Table of mean nearest-neighbour distance and density of states near the Fermi level for crystals that contain gold

Listed in this table are 16 crystals that contain gold, together with their mean nearest-neighbour distance and density of states near the Fermi level. All values were calculated with PBEsol using GPAW.

```
crystal             mean nearest-neighbour distance (Å)  DOS within 0.2 eV of the Fermi level (states/eV per atom)
AuBiSeS (R3m)                                     2.749                                                       0.21
Li2AuAsTe4 (P-42m)                                2.664                                                       0.38
YAu2P2 (I4/mmm)                                   2.589                                                       0.39
Ag3Au (P-6m2)                                     2.857                                                       0.28
Cu3AuGe4 (P2/m)                                   2.489                                                       0.33
GaAuTeSe (R3m)                                    2.508                                                       0.19
Au2PbP2 (Cmcm)                                    2.394                                                       0.32
AuPt (CsCl type)                                  2.760                                                       0.72
AuSn (NiAs type)                                  2.823                                                       0.32
Au3Bi2Sb (P3m1)                                   2.712                                                       0.57
Y2AgAuSb4 (P-4m2)                                 2.965                                                       0.29
Ni2AuGe (Heusler)                                 2.570                                                       0.59
InAu (R-3m)                                       2.824                                                       0.36
InAgAu2Sn2 (Immm)                                 2.847                                                       0.42
LuAuSi (P-6m2)                                    2.647                                                       0.23
AuPdGe2 (Pmn2_1)                                  2.553                                                       0.39
```

At the upper end of the range in density of states near the Fermi level stands AuPt, with 0.72 states/eV per atom. At the lower end stands GaAuTeSe, with 0.19 states/eV per atom. Comparison of the mean nearest-neighbour distance with the density of states near the Fermi level reveals no consistent tendency in either direction. A similar mean nearest-neighbour distance, 2.749 Å for AuBiSeS and 2.760 Å for AuPt, is accompanied here by a distinct difference in density of states near the Fermi level, 0.21 states/eV per atom as compared with 0.72 states/eV per atom.